Here you find 9 point defects in crystals that contain gallium with their defect formation energy, gap between filled and empty levels and maximum shift of a host atom, each calculated with PBEsol in VASP 6.6.1.

\begin{tabular}{lrrrrr}
\hline
crystal & crystal structure & defect & defect formation energy (eV) & gap between filled and empty levels (eV) & max. shift of a host atom (Å) \\
\hline
AlGa2InO6 & R3 & Al vacancy, cell of 39 atoms & 12.67 & 0.00 & 0.23 \\
AlGaIn2O6 & R3 & In vacancy (site 2 of 2), cell of 39 atoms & 7.62 & 0.00 & 0.41 \\
AlGa5N6 & Cm & Cu interstitial, cell of 37 atoms & 5.85 & 0.00 & 0.14 \\
ScGa2InO6 & R3 & Ga-on-Sc antisite, cell of 40 atoms & 4.04 & 2.50 & 0.10 \\
ScGaInN3 & Imm2 & N interstitial, −2.4\% biaxial strain in the (001) plane, cell of 31 atoms & 1.95 & 0.29 & 0.70 \\
GaAlP2 & P-4m2 & H interstitial, cell of 33 atoms & 1.76 & 0.00 & 0.88 \\
Al3GaSbAs3 & R3m & As-on-Ga antisite, cell of 32 atoms & 1.56 & 0.27 & 0.18 \\
Al2GaInN4 & I-4 & In-on-Ga antisite, cell of 32 atoms & 1.37 & 1.97 & 0.15 \\
Al2GaN3 & Cm & O interstitial, cell of 37 atoms & 1.17 & 3.14 & 0.55 \\
\hline
\end{tabular}

Sort the table by gap between filled and empty levels, and the defect formation energy mostly decreases along it. The tendency breaks for the Ga-on-Sc antisite in ScGa2InO6 and the As-on-Ga antisite in Al3GaSbAs3. With 2.50 eV against 0.27 eV, the gap between filled and empty levels of the Ga-on-Sc antisite in ScGa2InO6 is larger, yet its defect formation energy (4.04 eV) is higher than that of the As-on-Ga antisite in Al3GaSbAs3 (1.56 eV).